Listed in the table are the formation energy, density and mean nearest-neighbour distance of 14 crystals that contain hafnium, computed with WC using the SIESTA 5.4.2 code. The mean atomic mass was not obtained from the calculations but simply worked out from each formula.

```
crystal       structure  formation energy (eV/atom)  mean atomic mass (u)  density (g/cm³)  mean nearest-neighbour distance (Å)
Hf4CN3            Pm-3m                       -1.93                  96.0             13.7                               2.2672
Hf3Ti3C4           P3m1                       -0.79                  72.7              8.8                               2.1564
Hf4C3N            Pm-3m                       -1.40                  95.5             13.1                               2.2941
Hf2SiC             Imm2                       -0.36                  99.3             11.5                               2.2414
Hf3VO8             C2/m                       -3.38                  59.5              8.4                               1.9905
HfTi3S4O4          Cmmm                       -2.30                  42.9              4.9                               2.1218
ZrHfCd2O6        P4/mmm                       -2.29                  59.1              7.2                               2.2025
Zr2HfGeS8          C222                       -1.17                  57.5              4.1                               2.4568
ZrHfPb2O6        P4/mmm                       -2.61                  78.0              9.2                               2.2344
ZrHfCo4Si3Ge       Amm2                       -0.73                  66.2              8.2                               2.3537
Zr2HfTiO8          C222                       -3.48                  44.7              5.5                               2.0080
HfTi3O8            C222                       -3.32                  37.5              5.2                               1.9398
HfTiS4         P2_12_12                       -1.47                  59.1              5.0                               2.3845
Zr2Hf2TiN5         R-3m                       -2.17                  65.7              9.7                               2.2262
```

The mean nearest-neighbour distance is largest for Zr2HfGeS8 (2.4568 Å) and smallest for HfTi3O8 (1.9398 Å). The formation energy follows the mean nearest-neighbour distance fairly well here. In most pairs of crystals, the one with the larger mean nearest-neighbour distance also has the higher formation energy. Not every pair follows this pattern. Compare Hf4CN3 and Hf3Ti3C4: Hf4CN3 has the larger mean nearest-neighbour distance, 2.2672 Å to 2.1564 Å, and still its formation energy, -1.93 eV/atom, is lower than the -0.79 eV/atom of Hf3Ti3C4.